The following values of volume per atom, Poisson's ratio and maximum zone-centre phonon frequency without LO shift for 9 crystals of space group Pm-3m are calculated, not measured. The calculations used PET-MAD-S 1.6 as implemented in UPET.

```
crystal  volume per atom (Å³)  Poisson's ratio  max. phonon at Γ, no LO shift (cm⁻¹)
Ca3PI3                  33.64             0.23                                 192.6
Lu4As3P                 22.28             0.19                                 246.7
Ba3CdF8                 17.95             0.35                                 339.7
Sr3CdF8                 15.36             0.33                                 365.5
Y3CuN                   21.25             0.25                                 402.6
ScIn3N4                 12.27             0.24                                 502.4
MgHf3N4                 11.29             0.21                                 519.6
V4N                     11.96             0.48                                 700.0
YB6                      9.62             0.26                                1375.7
```

In terms of maximum zone-centre phonon frequency without LO shift, YB6 comes top with 1375.7 cm⁻¹ and Ca3PI3 bottom with 192.6 cm⁻¹. Crystals with a larger volume per atom generally have a lower maximum zone-centre phonon frequency without LO shift, though not without exception. Y3CuN and Ba3CdF8 run against this trend. The volume per atom of Y3CuN is larger (21.25 Å³ versus 17.95 Å³), while its maximum zone-centre phonon frequency without LO shift is higher (402.6 cm⁻¹ versus 339.7 cm⁻¹).